# The minimum direct gaps of crystals of two elements

Calculations with WC in SIESTA 5.4.2 give the minimum direct gaps of the 9 crystals of two elements listed below. All calculations start from structures that had been relaxed with r2SCAN. The mean atomic mass is not a calculated result. It follows directly from the formula.

```
crystal            minimum direct gap (eV)  mean atomic mass (u)
GeC (zinc blende)                     4.02                    42
BaS (NiAs type)                       2.26                    85
Sr3Sb4 (Fdd2)                         0.47                   107
Sn2Te5 (C2/m)                         0.53                   125
GeC (P6_3mc)                          3.24                    42
Sr2Sn (Pnma)                          0.29                    98
FeSe2 (Pnnm)                          0.70                    71
Si5Sn (P2_1/m)                        0.23                    43
SiO2 (P4_12_12)                       5.92                    20
```

In general, the minimum direct gap is smaller where the mean atomic mass is higher, though not in every case. Compare Sn2Te5 with Si5Sn: a higher mean atomic mass for Sn2Te5 (125 u against 43 u) comes with a larger minimum direct gap (0.53 eV against 0.23 eV). Averaged over the 3 crystals that contain tin, the minimum direct gap is 0.35 eV. For the remaining crystals it is 2.77 eV.